What follows are the calculated elastic constant C12 and shear modulus of 15 crystals of space group P-62m. The method was PET-OMat-S, and the program was UPET.

```
crystal,C12 (GPa),shear modulus (GPa)
Li6CoSb2,21,14.3
NiRu2,172,117.1
Ni6Si2C,154,84.0
CrNiSb,62,29.3
LaMgGa,28,30.6
TiMoGe,152,63.4
YAlPt,73,34.5
ZrHfAl2Fe2,104,43.8
Li6CoBi2,23,14.0
Sc3Al3Ga2Ir,46,67.4
Lu3Sc5Se,34,29.7
Sc3Al3Ga2Pt,47,69.3
Li6CoAs2,28,16.7
PdWGe,150,72.3
MgCuP,59,48.3
```

Of all the crystals here, NiRu2 has the highest elastic constant C12, at 172 GPa. Li6CoSb2 has the lowest, at 21 GPa. There is a clear tendency here. The shear modulus is usually higher when the elastic constant C12 is higher. YAlPt and Sc3Al3Ga2Ir go against this tendency. YAlPt has the higher elastic constant C12, 73 GPa against 46 GPa. Yet its shear modulus is lower, 34.5 GPa against 67.4 GPa. In Li6CoAs2 28 GPa, Li6CoSb2 21 GPa, Li6CoBi2 23 GPa, a single element moves down its group. The elastic constant C12 follows no steady trend along the way.